**Overview of substitution energy, distance to the site's neighbours, density of states near the Fermi level and change in volume per atom in indium-doped crystals**

Below are the substitution energy, distance to the site's neighbours, density of states near the Fermi level and change in volume per atom of 14 indium-doped crystals. All values were calculated with PBEsol using VASP 6.6.1.

```
crystal,crystal structure,defect,substitution energy (eV),mean distance to neighbours (Å),DOS within 0.4 eV of the Fermi level (states/eV per atom),change in volume (%)
MgGa3Ni4,R-3m,"In-doped, cell of 32 atoms",0.89,2.58,0.5,1.681
Li2ZnPd4Sn,R-3m,"In-doped, cell of 32 atoms",-0.21,2.71,0.4,1.852
VMn,CsCl type,"In-doped, cell of 32 atoms",2.11,2.57,0.6,1.881
La2Al6AgAu,P4mm,"In-doped, cell of 30 atoms",0.21,2.76,0.3,1.136
WSi2,Immm,"In-doped, −0.5% biaxial strain in the (100) plane, cell of 27 atoms",2.70,2.67,0.2,1.296
Al9Co7,Pm-3m,"In-doped, cell of 32 atoms",1.77,2.72,0.6,2.039
CdSnAs2,R-3m,"In-doped, cell of 28 atoms",0.12,2.82,0.5,-0.170
WN,P6_3mc,"In-doped, cell of 32 atoms",3.46,2.31,0.4,1.485
AlNiCu,I4mm,"In-doped, cell of 27 atoms",1.37,2.71,0.4,2.268
WMoN2,P3m1,"In-doped, cell of 32 atoms",3.39,2.27,0.4,1.343
Nb3Al5,Pmmm,"In-doped, cell of 32 atoms",0.82,2.92,0.5,1.069
MgAl2,I4_1/amd,"In-doped, +1.5% biaxial strain in the (001) plane, cell of 24 atoms",0.31,2.83,0.4,1.489
CoSi2,fluorite,"In-doped, cell of 24 atoms",2.17,2.44,0.4,3.379
LiFeAs,P4/nmm,"In-doped, cell of 24 atoms",1.38,2.77,0.6,2.408
```

Of all entries, In-doped Nb3Al5 has the largest distance to the site's neighbours, at 2.92 Å, and In-doped WMoN2 the smallest, at 2.27 Å. In most cases, the crystals whose substitution energy is higher have a smaller distance to the site's neighbours. Not every pair follows this. For In-doped Nb3Al5, the substitution energy is higher than for In-doped Li2ZnPd4Sn (0.82 eV against -0.21 eV), but the distance to the site's neighbours is larger (2.92 Å against 2.71 Å). The defects are neutral, and their energies are for atoms exchanged with the pure elements.